Listed here are 17 crystals of three elements together with their elastic constant C13 and elastic constant C11, which were obtained from MACE-MPA-0 calculations in MACE 0.3.16. Mean atomic masses were obtained from the formulas and are not outputs of the calculations.

```
crystal,structure,mean atomic mass (u),C13 (GPa),C11 (GPa)
WMoSi4,P4/nmm,65,128,518.42
NiIr3Si4,R3,93,181,373.13
Co8RhRu,P3m1,68,112,366.81
MnNi4Cu3,I4/mmm,60,133,281.33
GaCo4Ni3,P4/mmm,60,149,276.01
Ti7TaC4,R3m,47,82,267.85
SnSiO3,R32,39,119,246.99
Co4AgRh,P-6,74,102,228.19
VAlN2,P-4m2,26,128,213.65
La4Y2O9,R3,58,77,188.70
TiFe2Pd,P4mm,66,127,183.97
MgZnSe2,R-3m,62,40,113.25
Li2AgP,P6_3/mmc,38,13,104.60
Ga3Sb2P,I-4m2,81,46,96.26
Ge4SnSe5,R-3m,80,49,95.84
GaAgO2,P3m1,52,72,82.64
Zn6Te5Se,P31m,92,26,77.50
```

Crystals with a higher elastic constant C11 tend to have a higher elastic constant C13 as well. This does not hold for Ti7TaC4 compared with TiFe2Pd. With a higher elastic constant C11, 267.85 GPa versus 183.97 GPa, Ti7TaC4 nonetheless has a lower elastic constant C13, 82 GPa versus 127 GPa. Of all entries, Li2AgP has the lowest elastic constant C13 at 13 GPa, whereas NiIr3Si4 reaches 181 GPa, the highest elastic constant C13 listed.